**Calculated gap between filled and empty levels and maximum atomic spin moment of point defects in crystals that contain silver**

Listed in this table are 8 point defects in crystals that contain silver, together with their gap between filled and empty levels and maximum atomic spin moment. All values were calculated with PBEsol using CP2K. These calculations start from structures that had been relaxed with r2SCAN.

| crystal | crystal structure | defect | gap between filled and empty levels (eV) | max. spin moment of an atom (μB) |
|---|---|---|---|---|
| K3Ag3As2 | R-3m | Si-doped, cell of 32 atoms | 0.000 | 0.5 |
| Mg2AlAgS4 | I-42m | Na-doped, cell of 40 atoms | 0.000 | 0.1 |
| CuAgPO4 | P2_1/c | Ag-on-P antisite, cell of 28 atoms | 0.000 | 0.0 |
| AlAgO2 | Pna2_1 | Zn-doped, cell of 32 atoms | 0.000 | 0.1 |
| Cu2AgPS4 | Pmn2_1 | Pb-doped, cell of 32 atoms | 0.069 | 0.3 |
| CsAgC2 | P4_2/mmc | As-doped, cell of 32 atoms | 0.149 | 0.5 |
| AgCNO | R3m | H interstitial, cell of 33 atoms | 0.190 | 0.5 |
| ZnAg2I4 | Pmn2_1 | Bi-doped, cell of 28 atoms | 0.541 | 0.8 |

As a rule, the gap between filled and empty levels and the maximum atomic spin moment rise together in this table, although individual crystals may depart from this. An exception is found in Pb-doped Cu2AgPS4 and Si-doped K3Ag3As2. The gap between filled and empty levels of Pb-doped Cu2AgPS4 is larger (0.069 eV against 0.000 eV), but its maximum atomic spin moment, at 0.3 μB, is smaller than that of Si-doped K3Ag3As2, at 0.5 μB.

The mean maximum atomic spin moment is 0.2 μB for the 3 crystals that contain oxygen, as against 0.4 μB for the rest of the table. The maximum atomic spin moment ranges from 0.0 μB for the Ag-on-P antisite in CuAgPO4 to 0.8 μB for Bi-doped ZnAg2I4.